Tabulated are calculated formation energy, volume per atom and density (rVV10, VASP) for 7 crystals that contain strontium. The mean atomic mass requires no calculation beyond the formula.

```
crystal            formation energy (eV/atom)  volume per atom (Å³)  density (g/cm³)  mean atomic mass (u)
Sr2Bi2Te5 (P-3m1)                      -0.604                  38.4             5.91                136.80
SrSnO2 (Cmc2_1)                        -2.170                  17.6             5.61                 59.58
SrMoGeO6 (P312)                        -2.309                  13.8             4.72                 39.13
SrPbPI (Pmm2)                          -0.726                  44.3             4.24                113.17
SrPbPBr (Pmm2)                         -0.857                  41.3             4.08                101.42
SrCaTeS (R3m)                          -1.979                  30.1             3.97                 71.84
SrPbPCl (Pmm2)                         -0.952                  38.8             3.86                 90.31
```

The ranking by formation energy matches the ranking by mean atomic mass without exception. Sr2Bi2Te5 has the highest formation energy (-0.604 eV/atom), SrMoGeO6 the lowest (-2.309 eV/atom).